This table gives calculated change in volume per atom and substitution energy for 11 point defects in crystals that contain zinc. The calculations used MACE-MPA-0+D3(BJ) and were run in MACE 0.3.16.

| crystal | crystal structure | defect | change in volume (%) | substitution energy (eV) |
|---|---|---|---|---|
| MgZnCdO3 | Cm | Br-doped, cell of 24 atoms | 6.96 | 2.54 |
| ZnAl2O4 | spinel | Hg-doped, cell of 28 atoms | 5.71 | 9.27 |
| ZnGeO3 | Pnma | In-doped, cell of 40 atoms | 3.18 | 1.39 |
| Zn4SiSnO8 | I-4 | In-doped, cell of 28 atoms | 1.89 | 0.25 |
| Zn2CdTeS2 | P3m1 | Cl-doped, cell of 36 atoms | 1.45 | 0.25 |
| MgZnTe2 | R3m | In-doped, cell of 28 atoms | 0.12 | 0.45 |
| LiNbZnO4 | P4_122 | Ta-doped, cell of 28 atoms | -0.08 | -1.11 |
| ZnHg2Te3 | C2 | In-doped, cell of 24 atoms | -0.26 | -0.43 |
| Zn6SeS5 | P3m1 | Al-doped, cell of 36 atoms | -0.31 | -0.30 |
| ZnBeO2 | P3m1 | Al-doped, cell of 36 atoms | -1.38 | -3.23 |
| Cu2ZnSnS4 | I-42m | Ga-doped, cell of 32 atoms | -1.56 | -0.74 |

In most cases, a crystal with a larger change in volume per atom than another also has the higher substitution energy of the two. The tendency does not hold for Ta-doped LiNbZnO4 and Al-doped Zn6SeS5: Ta-doped LiNbZnO4 has the larger change in volume per atom of the two, -0.08 % against -0.31 %, but its substitution energy, -1.11 eV, is lower than that of Al-doped Zn6SeS5, -0.30 eV. The highest substitution energy belongs to Hg-doped ZnAl2O4 (9.27 eV), the lowest to Al-doped ZnBeO2 (-3.23 eV).